Table of density and maximum zone-centre phonon frequency without LO shift for crystals of space group P3m1 that contain tellurium

This table covers 9 crystals of space group P3m1 that contain tellurium. Their density and maximum zone-centre phonon frequency without LO shift were obtained from calculations with MACE-MPA-0+D3(BJ) in MACE 0.3.16. Mean atomic masses in the table follow from the formulas and are not outputs of the calculations.

| crystal | mean atomic mass (u) | density (g/cm³) | max. phonon at Γ, no LO shift (cm⁻¹) |
|---|---|---|---|
| Al8Te2Se3S3 | 50 | 3.346 | 411.0 |
| Al8Te3Se3S2 | 56 | 3.586 | 408.3 |
| Ga8Te3Se3S2 | 78 | 4.977 | 296.5 |
| In8Te3Se3S2 | 100 | 5.305 | 267.0 |
| AlAgTe2 | 98 | 6.148 | 248.9 |
| GaIn3Te4 | 116 | 5.682 | 228.2 |
| Zn2TeSe | 84 | 5.475 | 208.0 |
| ZnCdTe2 | 108 | 5.653 | 169.1 |
| HgCdTe2 | 142 | 6.711 | 137.2 |

The maximum zone-centre phonon frequency without LO shift is highest for Al8Te2Se3S3, with 411.0 cm⁻¹, and lowest for HgCdTe2, with 137.2 cm⁻¹. On the whole, the mean atomic mass falls as the maximum zone-centre phonon frequency without LO shift rises, though the trend admits exceptions.

Take In8Te3Se3S2 and Zn2TeSe. The maximum zone-centre phonon frequency without LO shift of In8Te3Se3S2 is higher, 267.0 cm⁻¹ against 208.0 cm⁻¹, but its mean atomic mass, 100 u, is higher than that of Zn2TeSe, 84 u. The 4 crystals that contain sulfur have a mean maximum zone-centre phonon frequency without LO shift of 345.7 cm⁻¹. For the others, the mean is 198.3 cm⁻¹.